Data for crystals of space group P2/m that contain oxygen: formation energy, effective electron mass and band gap

Listed here are the formation energy, effective electron mass and band gap of 7 crystals of space group P2/m that contain oxygen, each value calculated with PBEsol in VASP.

```
crystal	formation energy (eV/atom)	electron mass (mₑ)	band gap (eV)
Ca4SnPbO8	-2.4628	0.4	2.030
Li7AgO4	-1.4323	0.7	2.163
NaCu7O4	-0.5245	1.9	0.724
WTeO6	-1.5401	0.5	1.001
ZrHf3O8	-3.5967	0.9	3.733
Zr3SiO8	-3.2109	0.7	2.603
LaScO3	-3.4498	1.3	2.774
```

I find that a larger band gap usually goes with a lower formation energy here. One deviation concerns Li7AgO4 and Ca4SnPbO8: with 2.163 eV against 2.030 eV, Li7AgO4 has the larger band gap, yet its formation energy, -1.4323 eV/atom, is higher than the -2.4628 eV/atom of Ca4SnPbO8. No crystal here has a band gap above that of ZrHf3O8 (3.733 eV) or below that of NaCu7O4 (0.724 eV). Calculated with PBEsol, band gaps are usually smaller than those found in measurements.